# Calculated densities for crystals that contain silver

This table covers 8 crystals that contain silver. It shows densities. These were computed with PET-OMAD-S, using UPET 0.3.1. Mean atomic mass comes from the formula alone. No calculation is needed.

| crystal | mean atomic mass (u) | density (g/cm³) |
|---|---|---|
| AgIr3 (Cu3Au type) | 171.13 | 19.4 |
| AgBi2 (P6/mmm) | 175.28 | 10.7 |
| ScCdAg2 (Heusler) | 93.28 | 8.4 |
| LiAg3Se2 (C2/m) | 81.42 | 6.8 |
| Al5Cu3Ag2 (C2/m) | 54.13 | 6.0 |
| Ag2SiSe3 (Cmc2_1) | 80.12 | 5.6 |
| Li2AgGe (F-43m) | 48.59 | 5.5 |
| In2CuAgS4 (I-4) | 66.16 | 4.9 |

As a rule, a higher mean atomic mass comes with a higher density. The rule is not strict. Compare AgBi2 with AgIr3. AgBi2 has the higher mean atomic mass: 175.28 u against 171.13 u. Its density is lower, though: 10.7 g/cm³ against 19.4 g/cm³. AgBi2 is less dense than AgIr3, although its atoms are heavier. The reason is volume. Each atom of AgBi2 takes up 27.12 Å³, against 14.61 Å³ in AgIr3. Density is mean atomic mass over volume per atom, so this explains the difference fully.